Mean nearest-neighbour distance and lattice parameter c computed for crystals of the WC type

For 10 crystals of the WC type, mean nearest-neighbour distance and lattice parameter c were calculated with SCAN using VASP. The results are given below.

| crystal | mean nearest-neighbour distance (Å) | c (Å) |
|---|---|---|
| AgRu | 2.716 | 4.8016 |
| TiAl | 2.832 | 4.5793 |
| RuW | 2.710 | 4.4004 |
| HfCu | 2.765 | 4.3075 |
| CuRh | 2.615 | 4.2642 |
| MoAs | 2.535 | 3.3146 |
| TaP | 2.520 | 3.2999 |
| MoP | 2.448 | 3.1790 |
| AlP | 2.545 | 3.0161 |
| NbN | 2.227 | 2.8731 |

Crystals with a larger lattice parameter c mostly have a larger mean nearest-neighbour distance as well. Compare TaP (lattice parameter c 3.2999 Å, mean nearest-neighbour distance 2.520 Å) with AlP (lattice parameter c 3.0161 Å, mean nearest-neighbour distance 2.545 Å). Here the crystal with the larger lattice parameter c has the smaller mean nearest-neighbour distance. Of all entries, TiAl has the largest mean nearest-neighbour distance, 2.832 Å, and NbN the smallest, 2.227 Å.